# Calculated volume per atom and minimum direct gap of crystals that contain tellurium

The volume per atom and minimum direct gap of 11 crystals that contain tellurium were calculated with SCAN in VASP, and the results are collected in the following table. The mean atomic mass in the table is not a result of the calculations but follows directly from the formula.

| crystal | mean atomic mass (u) | volume per atom (Å³) | minimum direct gap (eV) |
|---|---|---|---|
| SnPbTe2 (R-3m) | 145.28 | 33.114 | 0.432 |
| In2Te3 (Imm2) | 122.49 | 36.686 | 0.518 |
| Pb3Te2Se (C2/m) | 159.30 | 32.506 | 0.771 |
| Pb3Te2Se (P-3m1) | 159.30 | 32.486 | 0.814 |
| Cd2TeS (P-4m2) | 96.12 | 29.791 | 0.836 |
| ZnCdTe2 (P3m1) | 108.25 | 31.421 | 1.063 |
| Rb2TeI6 (Fm-3m) | 117.77 | 44.598 | 1.788 |
| Ba4Te3S (Pm-3m) | 120.52 | 41.394 | 2.057 |
| BaTe (rock salt) | 132.47 | 43.840 | 2.336 |
| KLiTe (P4/nmm) | 57.88 | 29.919 | 3.044 |
| BeTe (wurtzite) | 68.31 | 22.449 | 3.111 |

As a rule, though not without exceptions, a larger minimum direct gap goes together with a lower mean atomic mass in this table. A case that runs against it is BaTe, whose minimum direct gap of 2.336 eV exceeds the 0.836 eV of Cd2TeS, while its mean atomic mass of 132.47 u is higher than the value for Cd2TeS, 96.12 u. Among the crystals, 3 contain lead. Their mean minimum direct gap is 0.672 eV, against 1.844 eV for the others. The minimum direct gap ranges from 0.432 eV for SnPbTe2 up to 3.111 eV for BeTe.